Below are the band gap and minimum optical phonon frequency for 7 crystals of three elements. All values come from rev-vdW-DF2 calculations that I ran in VASP 6.6.1.

| crystal | band gap (eV) | min. optical phonon at Γ (cm⁻¹) |
|---|---|---|
| LiIn2Sn (Heusler) | 0.000 | 77.05 |
| WGeO4 (P4/mmm) | 0.000 | 82.17 |
| Al2PN (P3m1) | 0.000 | 147.04 |
| HfTiS4 (P-3m1) | 0.223 | 32.77 |
| CrMoS4 (P-6m2) | 0.229 | 35.86 |
| LiAsO2 (P4mm) | 1.326 | -131.16 |
| SrMgI4 (R-3m) | 1.698 | -133.55 |

Band gap and minimum optical phonon frequency broadly move in opposite directions. Most crystals with a larger band gap have a lower minimum optical phonon frequency. An example against the trend: CrMoS4 has a larger band gap than HfTiS4, 0.229 eV compared with 0.223 eV, and still a higher minimum optical phonon frequency, 35.86 cm⁻¹ compared with 32.77 cm⁻¹. For the table of phonon frequencies, the convention I follow is that a negative number marks an imaginary frequency. An imaginary frequency indicates that this form of the structure is not stable.